Table of minimum direct gaps for crystals that contain oxygen

The table below lists the minimum direct gaps of 14 crystals that contain oxygen, calculated with HSE06 in VASP 6.6.1. All calculations start from structures that had already been relaxed with rev-vdW-DF2. The mean atomic mass needs no calculation, since the formula alone fixes it.

| crystal | structure | minimum direct gap (eV) | mean atomic mass (u) |
|---|---|---|---|
| NbInPb2O6 | Pmm2 | 3.6 | 72 |
| PbO | P4/nmm | 3.2 | 112 |
| ZrTi2Pb3O9 | P4mm | 3.4 | 64 |
| VInPb2O6 | Pmm2 | 2.4 | 68 |
| GeO | Cmc2_1 | 3.3 | 44 |
| SnPbO3 | P4mm | 3.6 | 75 |
| MgSn3O4 | P4mm | 2.5 | 56 |
| CdSn3O4 | P4mm | 1.9 | 67 |
| V2PbO6 | C2/m | 3.3 | 45 |
| ZnGe2SnO4 | I4mm | 1.9 | 49 |
| CdH2O2 | P-3m1 | 3.7 | 29 |
| VPb3PO8 | R3m | 4.5 | 64 |
| MgTi2GeO6 | R3 | 3.0 | 29 |
| TaInPb2O6 | Pmm2 | 3.8 | 81 |

No clear link between the minimum direct gap and the mean atomic mass shows up in these results. Averaged over the 4 crystals that contain tin, the minimum direct gap is 2.5 eV. For the rest it is 3.4 eV. In the series VInPb2O6 2.4 eV, NbInPb2O6 3.6 eV, TaInPb2O6 3.8 eV, only one element changes, moving down its group, and the minimum direct gap goes up at every step.